### Films that contain silicon: band gap and electron affinity

The table lists band gap and electron affinity for 13 films that contain silicon, calculated with PBE in VASP.

| crystal | crystal structure | film | band gap (eV) | electron affinity (eV) |
|---|---|---|---|---|
| Si3Ge(010) | Cc | 10.1 Å, H-capped | 0.271 | 3.955 |
| Si3SnC4(11-20) | P3m1 | 8.1 Å | 0.284 | 4.664 |
| Al4SiC2(11-20) | – | 7 Å, Si at the surface | 0.301 | 3.847 |
| Si2GeC(100) | Pmn2_1 | 8.4 Å | 0.322 | 4.545 |
| SiGe4(100) | C2/m | 17.4 Å, H-capped | 0.590 | 3.897 |
| Si6GeC(11-20) | P3m1 | 3.7 Å | 0.762 | 4.382 |
| TiSiO4(100) | Cmmm | 15.7 Å | 0.910 | 6.574 |
| ZnAg2SiSe4(100) | I-4 | 12.0 Å | 1.200 | 4.544 |
| SiGe5(010) | Imm2 | 6.1 Å, H-capped | 1.219 | 3.532 |
| SiSn3(11-20) | R3m | 4.5 Å, H-capped | 1.534 | 3.453 |
| SiSe2(110) | I-42d | 8.0 Å | 1.861 | 4.303 |
| LaNbSi2O8(100) | I-4m2 | 10.4 Å | 2.373 | 4.524 |
| SiGeO4(110) | I4_1md | 6.5 Å | 2.833 | 5.616 |

The values of band gap and electron affinity in the table are not related in a clear way. Mean electron affinity: 5.571 eV for the 3 crystals that contain oxygen, 4.112 eV for the remaining crystals.